### Table of band gap, formation energy and volume per atom: crystals that contain lithium

We calculated band gap, formation energy and volume per atom for 14 crystals that contain lithium with LAK, running VASP. The values follow.

<table>
<tr><th>crystal</th><th>structure</th><th>band gap (eV)</th><th>formation energy (eV/atom)</th><th>volume per atom (Å³)</th></tr>
<tr><td>LiZn</td><td>CsCl type</td><td>0.00</td><td>-0.141</td><td>14.6</td></tr>
<tr><td>LiCu</td><td>CsCl type</td><td>0.00</td><td>0.057</td><td>13.0</td></tr>
<tr><td>Li5TaSe5</td><td>C2/m</td><td>0.92</td><td>-1.100</td><td>22.1</td></tr>
<tr><td>LiBeSb</td><td>P6_3mc</td><td>1.25</td><td>-0.216</td><td>17.5</td></tr>
<tr><td>LiInSe2</td><td>R-3m</td><td>1.56</td><td>-0.948</td><td>22.6</td></tr>
<tr><td>LiTaCu2Se4</td><td>P-42m</td><td>1.76</td><td>-0.820</td><td>25.8</td></tr>
<tr><td>LiTaCu2S4</td><td>P-42m</td><td>2.10</td><td>-1.021</td><td>23.4</td></tr>
<tr><td>LiInS2</td><td>R-3m</td><td>2.50</td><td>-1.151</td><td>19.4</td></tr>
<tr><td>LiMgN</td><td>half-Heusler</td><td>3.32</td><td>-0.758</td><td>10.1</td></tr>
<tr><td>Li5TaO5</td><td>C2/m</td><td>4.46</td><td>-2.590</td><td>9.9</td></tr>
<tr><td>LiTaO3</td><td>R3c</td><td>4.61</td><td>-3.063</td><td>10.7</td></tr>
<tr><td>Li4I3Br</td><td>Pm-3m</td><td>5.08</td><td>-1.538</td><td>26.8</td></tr>
<tr><td>Li4IBr3</td><td>Pm-3m</td><td>5.76</td><td>-1.729</td><td>23.1</td></tr>
<tr><td>LiCl</td><td>rock salt</td><td>7.88</td><td>-2.147</td><td>16.4</td></tr>
</table>

Mean band gap: 1.29 eV for the 3 crystals that contain copper, 3.39 eV for the others. Crystals with a higher formation energy mostly have a smaller band gap. LiMgN and Li5TaSe5 go against this tendency. The formation energy of LiMgN is -0.758 eV/atom and that of Li5TaSe5 is -1.100 eV/atom, but the band gap of LiMgN, 3.32 eV, is larger than that of Li5TaSe5, 0.92 eV. The tendency likewise fails for Li4I3Br against Li5TaO5: a higher formation energy (-1.538 eV/atom against -2.590 eV/atom) goes with a larger band gap (5.08 eV against 4.46 eV).